### Data set: point defects in crystals that contain niobium and their defect formation energy, density of states near the Fermi level and maximum shift of a host atom

This exercise uses calculated data for 12 point defects in crystals that contain niobium. The table gives defect formation energy, density of states near the Fermi level and maximum shift of a host atom, obtained with PBEsol in Quantum ESPRESSO.

<table>
<tr><th>crystal</th><th>crystal structure</th><th>defect</th><th>defect formation energy (eV)</th><th>DOS within 0.4 eV of the Fermi level (states/eV per atom)</th><th>max. shift of a host atom (Å)</th></tr>
<tr><td>TaNb2VO8</td><td>Cmm2</td><td>O vacancy (site 4 of 4), cell of 23 atoms</td><td>5.92</td><td>0.452</td><td>0.213</td></tr>
<tr><td>Nb2CS</td><td>P6_3/mmc</td><td>He interstitial, cell of 33 atoms</td><td>3.17</td><td>0.437</td><td>0.147</td></tr>
<tr><td>NbVC</td><td>P3m1</td><td>V-on-Nb antisite, cell of 27 atoms</td><td>0.07</td><td>0.633</td><td>0.032</td></tr>
<tr><td>TaNbC2</td><td>P4/mmm</td><td>Ta vacancy, cell of 31 atoms</td><td>4.99</td><td>0.322</td><td>0.067</td></tr>
<tr><td>Nb</td><td>bcc</td><td>N interstitial, cell of 33 atoms</td><td>-2.88</td><td>1.122</td><td>0.395</td></tr>
<tr><td>Ta2NbIr</td><td>Heusler</td><td>Ir vacancy, cell of 31 atoms</td><td>4.75</td><td>0.535</td><td>0.045</td></tr>
<tr><td>Hf2NbN3</td><td>Immm</td><td>Hf vacancy, cell of 29 atoms</td><td>2.54</td><td>0.325</td><td>0.138</td></tr>
<tr><td>Sr2TiNbO6</td><td>Fm-3m</td><td>O vacancy, cell of 29 atoms</td><td>6.36</td><td>0.300</td><td>0.089</td></tr>
<tr><td>Nb3CN2</td><td>P-6m2</td><td>C vacancy, cell of 23 atoms</td><td>1.99</td><td>0.336</td><td>0.029</td></tr>
<tr><td>Ba2TiNbO6</td><td>P4/mmm</td><td>O vacancy (next to 1 Nb and 1 Ti), cell of 29 atoms</td><td>6.24</td><td>0.310</td><td>0.069</td></tr>
<tr><td>TaNb3N4</td><td>C2</td><td>Ta vacancy, cell of 31 atoms</td><td>3.77</td><td>0.223</td><td>0.171</td></tr>
<tr><td>NbMo2</td><td>CdI2 type</td><td>Mo-on-Nb antisite, cell of 27 atoms</td><td>-0.13</td><td>0.561</td><td>0.027</td></tr>
</table>

Of all the crystals, the N interstitial in Nb has the highest density of states near the Fermi level, with 1.122 states/eV per atom. At the other end stands the Ta vacancy in TaNb3N4, with 0.223 states/eV per atom. Next we compare the density of states near the Fermi level with the defect formation energy. Crystals with a higher density of states near the Fermi level mostly have a lower defect formation energy. The O vacancy in TaNb2VO8 and the Hf vacancy in Hf2NbN3 run against this tendency. Although the O vacancy in TaNb2VO8 has the higher density of states near the Fermi level (0.452 states/eV per atom, compared with 0.325 states/eV per atom for the Hf vacancy in Hf2NbN3), its defect formation energy of 5.92 eV is higher than the 2.54 eV of the Hf vacancy in Hf2NbN3. Next, compare the Ir vacancy in Ta2NbIr with the C vacancy in Nb3CN2. This comparison also goes against the tendency. The density of states near the Fermi level is 0.535 states/eV per atom for the Ir vacancy in Ta2NbIr and 0.336 states/eV per atom for the C vacancy in Nb3CN2, so the density of states near the Fermi level of the Ir vacancy in Ta2NbIr is higher. The defect formation energy is 4.75 eV for the Ir vacancy in Ta2NbIr and 1.99 eV for the C vacancy in Nb3CN2. Thus the defect formation energy of the Ir vacancy in Ta2NbIr is higher than that of the C vacancy in Nb3CN2. Some crystals here contain nitrogen, namely 3 of them. Their density of states near the Fermi level averages 0.295 states/eV per atom. The rest average 0.519 states/eV per atom. Every defect in this exercise is neutral. The defect energies are taken relative to the pure elements.